# Calculated lattice thermal conductivity at 300 K and effective electron mass of crystals that contain indium

The lattice thermal conductivity at 300 K and effective electron mass of 6 crystals that contain indium appear in the table that follows. They come from calculations with r2SCAN, carried out in the unnamed code.

```
crystal	structure	lattice thermal conductivity at 300 K (W/(m K))	electron mass (mₑ)
Al3GaIn2N6	P3m1	69.9	0.20
In3AsP2	P-4m2	31.7	0.05
CaIn2O4	spinel	14.7	0.32
AlIn2SbAs2	Cm	13.8	0.05
Sc2AlIn2N5	R-3m	7.8	0.49
Sc2AlIn2N5	C2/m	6.1	0.55
```

Crystals with a higher lattice thermal conductivity at 300 K tend, on the whole, to have a smaller effective electron mass. Compare Al3GaIn2N6 with AlIn2SbAs2. The lattice thermal conductivity at 300 K of Al3GaIn2N6 is higher (69.9 W/(m K) against 13.8 W/(m K)), while its effective electron mass is larger (0.20 mₑ against 0.05 mₑ). At one end of the range of lattice thermal conductivities at 300 K stands Al3GaIn2N6, with 69.9 W/(m K). At the other end is Sc2AlIn2N5 (C2/m), with 6.1 W/(m K).